## Crystals that contain copper: degrees of spin polarisation near the Fermi level

For 11 crystals that contain copper I have put together the degrees of spin polarisation near the Fermi level below. None of these numbers are measured. They come from PBEsol calculations run in VASP 6.6.1. I should add that the mean atomic mass was not calculated in the runs. You get it from the formula alone.

```
crystal             mean atomic mass (u)  degree of spin polarisation (%)
Fe2CoCu3Pt2 (Pmm2)                 93.93                               61
Co2Ni2Cu (R-3m)                    59.76                               70
Cs2CuF4 (I4/mmm)                   57.91                               97
CuF2 (P4_2/mnm)                    33.85                               98
Cu5Ru (R-3m)                       69.80                               28
Mn2Cu2AsP (P4mm)                   57.14                               19
NbVCo3Cu3 (P-4m2)                  63.91                               33
CoCuAg2 (Ama2)                     84.55                               58
FeCuBr4 (Cmmm)                     73.17                               17
CrIn2FeCu4 (R-3m)                  73.96                               36
FeCuSe2 (P-42m)                    69.33                               17
```

I could not find any clear connection between the degree of spin polarisation near the Fermi level and the mean atomic mass in these crystals. Although Cs2CuF4 and CuF2 hardly differ in degree of spin polarisation near the Fermi level (97 %, 98 %), they differ clearly in mean atomic mass (57.91 u, 33.85 u).